## Films with (001) faces: band gap and electron affinity from calculation

The table lists the calculated band gap and electron affinity of 18 films with (001) faces, obtained at the PBEsol level with VASP.

```
crystal         crystal structure                     film  band gap (eV)  electron affinity (eV)
Na2CdSnS4(001)              I-42m                    9.9 Å          0.425                   5.699
CsAgCl2(001)                    –  14 Å, Ag at the surface          2.142                   4.888
Ta2ZnO6(001)             P4_2/mnm                   18.3 Å          2.358                   4.796
TiO2(001)                I4_1/amd                    7.2 Å          1.534                   4.722
Zr3Ge2O10(001)                  –   8 Å, Ge at the surface          2.581                   4.450
In3Au2I5(001)                   –  12 Å, Au at the surface          1.065                   4.411
TaAlTeO3(001)                   –  10 Å, Te at the surface          0.194                   4.361
TiCu4S4(001)                I-42m                    5.2 Å          0.690                   4.273
Hf3Si2O10(001)                  –   8 Å, Si at the surface          3.355                   3.923
InAuCl2(001)                    –   9 Å, Au at the surface          2.618                   3.804
PbTe(001)               rock salt                    9.7 Å          0.784                   3.769
Si(001)                   diamond          5.4 Å, H-capped          1.903                   3.459
Ge(001)                  P4_32_12          5.3 Å, H-capped          1.815                   3.387
Si3Sn(001)                   Cmcm          4.0 Å, H-capped          1.987                   3.044
NaSbO2(001)                  C2/c                    4.4 Å          2.422                   2.516
PbF2(001)                P4_12_12                   10.0 Å          3.830                   2.450
Al3In2N5(001)                   –  10 Å, In at the surface          0.369                   1.651
Ba2SnO4(001)                    –  13 Å, Ba at the surface          2.479                   1.302
```

At one end of the range was Na2CdSnS4(001), with an electron affinity of 5.699 eV. At the other was Ba2SnO4(001), with 1.302 eV. Across these crystals, the electron affinity and the band gap appeared to vary independently.